The table below lists the bulk modulus, Young's modulus, volume per atom and density of 8 crystals of three elements, all calculated with rVV10 in the unnamed code.

| crystal | structure | bulk modulus (GPa) | Young's modulus (GPa) | volume per atom (Å³) | density (g/cm³) |
|---|---|---|---|---|---|
| GePb3Se4 | C2/m | 27 | 34.0 | 31.0 | 6.770 |
| Ge4SeS3 | Pm | 30 | 45.5 | 22.9 | 4.220 |
| SnTeS | P4_2mc | 28 | 19.9 | 31.6 | 4.870 |
| CdNiCl4 | C2/m | 29 | 35.2 | 22.5 | 3.844 |
| CaHfBr6 | Pmma | 27 | 30.2 | 27.6 | 5.244 |
| CoCuSe2 | P-4m2 | 31 | 38.8 | 19.7 | 5.924 |
| TiPtSe4 | P2/m | 41 | 50.1 | 22.6 | 6.845 |
| WMoTe4 | Pmma | 40 | 67.5 | 26.6 | 8.215 |

Going up in Young's modulus, the bulk modulus mostly goes up as well: a higher Young's modulus tends to come with a higher bulk modulus. GePb3Se4 doesn't fit that tendency. Its Young's modulus is higher than that of SnTeS (34.0 GPa against 19.9 GPa), yet its bulk modulus is lower (27 GPa against 28 GPa).